## Computed Poisson's ratio, bulk modulus and formation energy across crystals of three elements

We report the Poisson's ratio, bulk modulus and formation energy of 8 crystals of three elements. The values were obtained from PET-MAD-S 1.6+D3(BJ) calculations in UPET 0.3.1. Unlike the other columns, the mean atomic mass was not calculated but taken from the formula.

```
crystal    structure  mean atomic mass (u)  Poisson's ratio  bulk modulus (GPa)  formation energy (eV/atom)
Zr2Br3Cl5         P1                  59.9           0.2583               11.98                       -2.03
In2TeSe          R3m                 109.1           0.2727               26.81                       -0.55
In2SeS        Pmn2_1                  85.2           0.2423               33.33                       -0.70
Sn3Se2S4        P3m1                  71.4           0.2670               39.14                       -0.53
Hg3SeS2           R3                 124.1           0.3949               53.23                       -0.26
Al4GaAs5        Imm2                  55.2           0.2571               69.53                       -0.57
TaNbBi2         Imm2                 173.0           0.2693              124.72                        0.32
AlGa2N3         P3m1                  34.7           0.2508              197.60                       -1.04
```

Across the table, the formation energy spans from -2.03 eV/atom for Zr2Br3Cl5 up to 0.32 eV/atom for TaNbBi2. The mean atomic mass mostly increases with the formation energy, so a higher formation energy usually means a higher mean atomic mass. The tendency does not hold for Sn3Se2S4 and In2TeSe. Although Sn3Se2S4 has a higher formation energy, -0.53 eV/atom compared with -0.55 eV/atom, its mean atomic mass of 71.4 u is lower than the 109.1 u of In2TeSe.